Calculated mean nearest-neighbour distance and surface energy of films with (0001) faces

The mean nearest-neighbour distance and surface energy of the 18 films with (0001) faces in the following table are calculated values, obtained with SevenNet-l3i5 as implemented in SevenNet 0.13.0.

| crystal | crystal structure | film | mean nearest-neighbour distance (Å) | surface energy (J/m²) |
|---|---|---|---|---|
| Na3Bi(0001) | P6_3/mmc | 19.3 Å | 3.184 | 0.20 |
| Te(0001) | P3_121 | 11.9 Å | 2.899 | 0.22 |
| Nb3Te4(0001) | P6_3/m | 5.4 Å | 2.766 | 0.58 |
| WSiGe(0001) | P3_212 | 4.5 Å | 2.615 | 1.07 |
| TaSi2(0001) | P6_222 | 8.8 Å | 2.598 | 1.70 |
| Ni3Sn(0001) | P6_3/mmc | 6.3 Å | 2.569 | 1.29 |
| Ta2Co9Mo(0001) | R-3m | 6.1 Å | 2.531 | 2.29 |
| CrSi2(0001) | P6_222 | 8.4 Å | 2.444 | 1.35 |
| La2O3(0001) | P-3m1 | 18.1 Å | 2.438 | 0.63 |
| Fe(0001) | hcp | 21.1 Å | 2.397 | 1.98 |
| CoNi3(0001) | P6_3/mmc | 4.0 Å | 2.382 | 1.89 |
| MnFe2(0001) | CdI2 type | 4.9 Å | 2.203 | 1.82 |
| ScInO3(0001) | R-3 | 4.8 Å | 2.034 | 1.09 |
| Ti2O3(0001) | R-3c | 7.0 Å | 1.939 | 1.25 |
| InCu3O2(0001) | R-3m | 9.7 Å | 1.927 | 0.19 |
| TiZnO3(0001) | R-3 | 4.7 Å | 1.914 | 0.48 |
| MgTiO3(0001) | R-3 | 18.7 Å | 1.892 | 1.58 |
| Al2O3(0001) | R-3c | 6.5 Å | 1.791 | 1.45 |

No evident connection between the surface energy and the mean nearest-neighbour distance emerges from these data.